## Point defects in crystals that contain vanadium: gap between filled and empty levels and maximum shift of a host atom

The table lists the gap between filled and empty levels and maximum shift of a host atom of 10 point defects in crystals that contain vanadium, calculated with r2SCAN in VASP.

| crystal | crystal structure | defect | gap between filled and empty levels (eV) | max. shift of a host atom (Å) |
|---|---|---|---|---|
| TiVO3 | R3c | Ti-on-V antisite, cell of 40 atoms | 0.00 | 0.0 |
| ZrVF6 | Fm-3m | V vacancy, cell of 31 atoms | 0.00 | 0.1 |
| Li6VCl8 | Fm-3m | Cl vacancy (5-fold site), cell of 29 atoms | 1.43 | 0.2 |
| HfVO4 | Pmn2_1 | Hf-on-V antisite, cell of 24 atoms | 0.66 | 0.2 |
| MgV2O6 | C2/m | O vacancy (2-fold site), cell of 26 atoms | 0.58 | 0.4 |
| RbVBr3 | P6_3/mmc | V vacancy, cell of 29 atoms | 0.31 | 0.4 |
| YVO4 | I4_1/amd | H interstitial, cell of 37 atoms | 0.41 | 0.4 |
| V2SiS2N2 | P-6m2 | Si interstitial, cell of 29 atoms | 0.00 | 0.5 |
| VSO5 | P4/n | O vacancy (1-fold site), cell of 27 atoms | 0.75 | 0.6 |
| BiVO4 | I4_1/a | Bi vacancy, cell of 23 atoms | 0.53 | 0.7 |

We find no clear link between the maximum shift of a host atom and the gap between filled and empty levels in this set. Across the table, the maximum shift of a host atom spans from 0.0 Å for the Ti-on-V antisite in TiVO3 up to 0.7 Å for the Bi vacancy in BiVO4.